**Mean nearest-neighbour distance and surface energy of films with (11-20) faces that contain sulfur**

The mean nearest-neighbour distance and surface energy shown here for 12 films with (11-20) faces that contain sulfur are calculated values. SevenNet 0.13.0 was used, with SevenNet-l3i5 as the method.

```
crystal,crystal structure,film,mean nearest-neighbour distance (Å),surface energy (J/m²)
Pb4SeS3(11-20),R-3m,6.4 Å,2.7859,0.50
SnPbTeS(11-20),R3m,8.6 Å,2.7711,0.15
CdHgTeS(11-20),P3m1,6.6 Å,2.5829,0.10
NaS(11-20),P6_3/mmc,9.0 Å,2.4698,0.35
Mg2SeS(11-20),P3m1,8.3 Å,2.4558,0.49
Na3LiS4(11-20),P-6m2,10.8 Å,2.4377,0.30
Zn2CdSe2S(11-20),P3m1,6.0 Å,2.4032,0.37
Mg2Zn2SeS3(11-20),P3m1,5.9 Å,2.3529,0.49
VTl2CS(11-20),P-6m2,3.5 Å,2.3165,0.65
CrCuS2(11-20),R3m,3.5 Å,2.2576,0.38
NiS(11-20),NiAs type,3.4 Å,2.2147,-0.05
Ti2S2O(11-20),P-6m2,10.0 Å,2.1843,1.06
```

When the mean nearest-neighbour distance and the surface energy are compared across the table, no consistent relation is found. For Ti2S2O(11-20), a surface energy of 1.06 J/m² is calculated, which is the highest in the table. The lowest surface energy is that of NiS(11-20), -0.05 J/m².